# Table of band gap, ionisation energy, electron affinity and surface energy for films with (110) faces that contain fluorine

Below you'll find 13 films with (110) faces that contain fluorine with their band gap, ionisation energy, electron affinity and surface energy. These are calculated values. The method was PBEsol, run in VASP.

```json
[
  {"crystal": "CaHF(110)", "crystal structure": "half-Heusler", "film": "9.5 Å", "band gap (eV)": 3.873, "ionisation energy (eV)": 4.8, "electron affinity (eV)": 0.9, "surface energy (J/m²)": 0.6},
  {"crystal": "CsF(110)", "crystal structure": "rock salt", "film": "12.8 Å", "band gap (eV)": 4.431, "ionisation energy (eV)": 5.2, "electron affinity (eV)": 0.7, "surface energy (J/m²)": 0.3},
  {"crystal": "LaVN2F2(110)", "crystal structure": "Imma", "film": "5.3 Å", "band gap (eV)": 1.699, "ionisation energy (eV)": 5.5, "electron affinity (eV)": 3.8, "surface energy (J/m²)": 0.6},
  {"crystal": "Cs2NaFeF6(110)", "crystal structure": "Fm-3m", "film": "9.2 Å", "band gap (eV)": 0.827, "ionisation energy (eV)": 5.8, "electron affinity (eV)": 5.0, "surface energy (J/m²)": 0.4},
  {"crystal": "Cs2PtF6(110)", "crystal structure": "Fm-3m", "film": "9.5 Å", "band gap (eV)": 2.436, "ionisation energy (eV)": 6.5, "electron affinity (eV)": 4.1, "surface energy (J/m²)": 0.1},
  {"crystal": "Cs2NiF6(110)", "crystal structure": "Fm-3m", "film": "12.5 Å", "band gap (eV)": 1.407, "ionisation energy (eV)": 7.4, "electron affinity (eV)": 6.0, "surface energy (J/m²)": 0.2},
  {"crystal": "Rb2NiF6(110)", "crystal structure": "Fm-3m", "film": "11.9 Å", "band gap (eV)": 1.428, "ionisation energy (eV)": 7.7, "electron affinity (eV)": 6.3, "surface energy (J/m²)": 0.2},
  {"crystal": "MgZnHF3(110)", "crystal structure": "Cmcm", "film": "13.5 Å", "band gap (eV)": 5.082, "ionisation energy (eV)": 7.8, "electron affinity (eV)": 2.7, "surface energy (J/m²)": 0.6},
  {"crystal": "CsKSiF6(110)", "crystal structure": "F-43m", "film": "9.1 Å", "band gap (eV)": 6.622, "ionisation energy (eV)": 8.0, "electron affinity (eV)": 1.4, "surface energy (J/m²)": 0.1},
  {"crystal": "Rb2SiF6(110)", "crystal structure": "Fm-3m", "film": "11.9 Å", "band gap (eV)": 6.726, "ionisation energy (eV)": 8.1, "electron affinity (eV)": 1.4, "surface energy (J/m²)": 0.2},
  {"crystal": "ZnF2(110)", "crystal structure": "rutile", "film": "13.3 Å", "band gap (eV)": 2.951, "ionisation energy (eV)": 8.2, "electron affinity (eV)": 5.2, "surface energy (J/m²)": 0.5},
  {"crystal": "MgF2(110)", "crystal structure": "rutile", "film": "9.8 Å", "band gap (eV)": 5.826, "ionisation energy (eV)": 8.8, "electron affinity (eV)": 2.9, "surface energy (J/m²)": 0.7},
  {"crystal": "LiAlF4(110)", "crystal structure": "P-43m", "film": "5.9 Å", "band gap (eV)": 6.862, "ionisation energy (eV)": 9.9, "electron affinity (eV)": 3.0, "surface energy (J/m²)": 0.3}
]
```

For band gap, LiAlF4(110) is at the top with 6.862 eV. Cs2NaFeF6(110) is at the bottom with 0.827 eV. Crystals with a larger electron affinity mostly have a smaller band gap. It is a tendency, not a strict rule. LiAlF4(110) and CaHF(110) go against this. LiAlF4(110) has the larger electron affinity, 3.0 eV against 0.9 eV. Yet its band gap is larger, 6.862 eV against 3.873 eV.